## Films with (100) faces that contain germanium and their surface energy relative to the bulk and H2 and band gap

We calculated the surface energy relative to the bulk and H2 and band gap of 6 films with (100) faces that contain germanium with r2SCAN, using VASP 6.6.1. The results are given in the table.

```
crystal        crystal structure              film  surface energy against bulk and H2 (J/m²)  band gap (eV)
SiGe(100)                   Iba2  10.2 Å, H-capped                                      0.134          0.432
SiGe4(100)                  C2/m  11.5 Å, H-capped                                      0.469          1.257
SiGe3(100)                  C2/m   6.5 Å, H-capped                                      0.283          1.359
Si3GeSn2(100)               Imm2   4.1 Å, H-capped                                      0.212          1.480
Ge(100)                 P4_32_12   5.9 Å, H-capped                                      0.360          1.644
SiGe2(100)                  C2/m   5.9 Å, H-capped                                      0.242          1.747
```

Of all entries, SiGe4(100) has the highest surface energy relative to the bulk and H2 (0.469 J/m²). SiGe(100) has the lowest (0.134 J/m²). The surface energy relative to the bulk and H2 and the band gap show no clear relation in this table.